## Record of lattice parameter c, volume per atom, lattice parameter b and density for crystals of space group Aem2 that contain arsenic

Below: lattice parameter c, volume per atom, lattice parameter b and density for 8 crystals of space group Aem2 that contain arsenic, as calculated with PET-OMAD-S in UPET 0.3.1.

| crystal | c (Å) | volume per atom (Å³) | b (Å) | density (g/cm³) |
|---|---|---|---|---|
| MgGa2SiAs4 | 11.55 | 23.1 | 7.979 | 4.4 |
| ZnGeAs2 | 11.22 | 22.5 | 8.027 | 5.3 |
| AlIn3AsP3 | 11.63 | 24.7 | 8.231 | 4.5 |
| CdSiAs2 | 11.22 | 24.0 | 8.247 | 5.0 |
| CdGeAs2 | 11.46 | 25.2 | 8.402 | 5.5 |
| Cd2SiSnAs4 | 11.57 | 25.9 | 8.471 | 5.4 |
| CdSnAs2 | 12.07 | 28.1 | 8.644 | 5.6 |
| CdPbAs2 | 12.34 | 29.5 | 8.770 | 6.6 |

The highest density in the table was found for CdPbAs2, at 6.6 g/cm³. The lowest density was that of MgGa2SiAs4, at 4.4 g/cm³. A larger lattice parameter b tended to go with a higher density in this table. One case ran the other way: AlIn3AsP3, with the larger lattice parameter b (8.231 Å against 8.027 Å for ZnGeAs2), had a density of 4.5 g/cm³, lower than the 5.3 g/cm³ of ZnGeAs2. Mean density: 5.6 g/cm³ for the 5 crystals that contain cadmium, 4.7 g/cm³ for the others.